For 14 sheets that contain tellurium, the ionisation energy, mean nearest-neighbour distance, layer spacing and electron affinity were calculated with rev-vdW-DF2 in VASP. The results are listed in the table below.

```
crystal                               form  ionisation energy (eV)  mean nearest-neighbour distance (Å)  layer spacing (Å)  electron affinity (eV)
CdMoTeO6                          2 layers                   8.202                                1.879              9.086                   5.164
WTeS                              2 layers                   5.885                                2.534              6.632                   4.871
ScSiTe3                           2 layers                   5.469                                2.573              7.089                   4.954
BiSb3Te2Se4                       3 layers                   5.447                                2.877              9.768                   5.037
Sc2Te2Se                          2 layers                   5.362                                2.829              9.855                   5.227
CdPTe3                            2 layers                   5.276                                2.544              6.944                   4.712
VTe2                  parallel, Te over Te                   5.245                                2.707              7.561                   5.193
Bi2Te3                            2 layers                   5.235                                3.116             10.310                   4.706
CrSiTe3                           2 layers                   5.179                                2.538              6.845                   4.728
GaBi2SbTe6                        2 layers                   5.166                                2.914             10.299                   4.926
In2Te5                            2 layers                   5.149                                2.841              6.777                   4.286
GeBi2Te4     parallel, Te over a deeper Te                   5.042                                3.035             14.046                   4.417
ZnBi2Te4                          2 layers                   4.979                                2.997             13.516                   4.649
WTe2                  parallel, Te over Te                   4.893                                2.735              7.826                   3.787
```

No crystal in the table exceeds the electron affinity of Sc2Te2Se, which is 5.227 eV, and none falls below that of WTe2, which is 3.787 eV. With some exceptions, the crystals with higher ionisation energies are also those with larger electron affinities. The tendency does not hold for WTeS and VTe2. The ionisation energy of WTeS, 5.885 eV, is higher than that of VTe2, 5.245 eV, but its electron affinity, 4.871 eV, is smaller than the 5.193 eV of VTe2. A further case is given by CdPTe3, whose ionisation energy is 5.276 eV and thus higher than that of GaBi2SbTe6 (5.166 eV). Its electron affinity, however, is smaller: 4.712 eV for CdPTe3 against 4.926 eV for GaBi2SbTe6.